**Calculated defect formation energy and maximum shift of a host atom for point defects in crystals that contain silicon**

Using Quantum ESPRESSO with PBEsol, defect formation energy and maximum shift of a host atom were calculated for 16 point defects in crystals that contain silicon. The table gives the results.

| crystal | crystal structure | defect | defect formation energy (eV) | max. shift of a host atom (Å) |
|---|---|---|---|---|
| Ni6SiGe | P4/mmm | Ni vacancy (next to 8 Ni and 4 Si), cell of 31 atoms | 1.7 | 0.1 |
| ZrSiS | Cmme | Si-on-S antisite, +1.6% biaxial strain in the (110) plane, cell of 24 atoms | 2.9 | 0.1 |
| CoNiSi4 | P4/mmm | Si-on-Ni antisite, cell of 24 atoms | 3.1 | 0.1 |
| Ru4Si3Ge | R3 | H interstitial, cell of 33 atoms | 0.5 | 0.1 |
| ZrHf2TiSi4 | Pm | Si vacancy (site 1 of 4), cell of 31 atoms | 3.0 | 0.1 |
| W2Mo2Si7Ge | Pm | Si vacancy (site 1 of 7), cell of 23 atoms | 2.9 | 0.1 |
| SiGeO4 | Pmmm | Si vacancy (site 1 of 2), cell of 35 atoms | 14.3 | 0.2 |
| Si2GeN4 | Cc | Li interstitial, cell of 29 atoms | 3.4 | 0.2 |
| Si5PbC6 | P3m1 | Si-on-C antisite (site 1 of 6), cell of 36 atoms | 3.0 | 0.3 |
| ZnSiAs2 | I2_12_12_1 | Zn vacancy, −1% biaxial strain in the (100) plane, cell of 31 atoms | 2.0 | 0.3 |
| PdPtSiGe | Pmn2_1 | Pt-on-Ge antisite, cell of 32 atoms | 0.5 | 0.3 |
| TaAlSiC | R3m | Ta vacancy, cell of 27 atoms | 3.7 | 0.5 |
| Si | R-3 | H interstitial, cell of 33 atoms | 0.7 | 0.5 |
| MgSiO3 | C2/m | Mg-on-Si antisite, cell of 30 atoms | 4.2 | 0.5 |
| SiO2 | I-4 | O vacancy (site 1 of 2), cell of 35 atoms | 5.3 | 0.6 |
| Zr3Cu4Si2 | P-62m | Si interstitial, cell of 28 atoms | 2.2 | 1.6 |

The maximum shift of a host atom and the defect formation energy do not follow each other in any clear way here. Averaged over the 3 crystals that contain oxygen, the defect formation energy is 7.9 eV, against 2.3 eV for the rest. Defect energies are for neutral defects, with atoms exchanged with the pure elements.